Crystals of two elements: density of states near the Fermi level and formation energy

The values of density of states near the Fermi level and formation energy shown here for 10 crystals of two elements were obtained from calculations with PBE, run in Quantum ESPRESSO 7.5. The mean atomic mass in the table comes from the formula of each crystal rather than from the calculations.

<table>
<tr><th>crystal</th><th>structure</th><th>mean atomic mass (u)</th><th>DOS within 0.2 eV of the Fermi level (states/eV per atom)</th><th>formation energy (eV/atom)</th></tr>
<tr><td>VO2</td><td>I4_1/amd</td><td>27.65</td><td>0.654</td><td>-2.327</td></tr>
<tr><td>ZrH2</td><td>I4_1/amd</td><td>31.08</td><td>0.484</td><td>-0.211</td></tr>
<tr><td>AsP4</td><td>I4/mmm</td><td>39.76</td><td>0.371</td><td>0.384</td></tr>
<tr><td>Al4Ni3</td><td>C2/m</td><td>40.57</td><td>0.509</td><td>-0.388</td></tr>
<tr><td>AlCu</td><td>CsCl type</td><td>45.26</td><td>0.344</td><td>-0.149</td></tr>
<tr><td>BaP2</td><td>P6/mmm</td><td>66.43</td><td>0.463</td><td>-0.677</td></tr>
<tr><td>Fe2Ru</td><td>Fmmm</td><td>70.92</td><td>1.049</td><td>0.167</td></tr>
<tr><td>TaN</td><td>P6_3/mmc</td><td>97.48</td><td>0.225</td><td>-1.020</td></tr>
<tr><td>TaN</td><td>wurtzite</td><td>97.48</td><td>0.211</td><td>-0.773</td></tr>
<tr><td>MnPt4</td><td>I4/mmm</td><td>167.05</td><td>1.183</td><td>-0.179</td></tr>
</table>

Of all the entries, MnPt4 reaches the highest density of states near the Fermi level and TaN (wurtzite) the lowest, with 1.183 states/eV per atom and 0.211 states/eV per atom respectively. No clear connection between formation energy and density of states near the Fermi level can be seen among these crystals.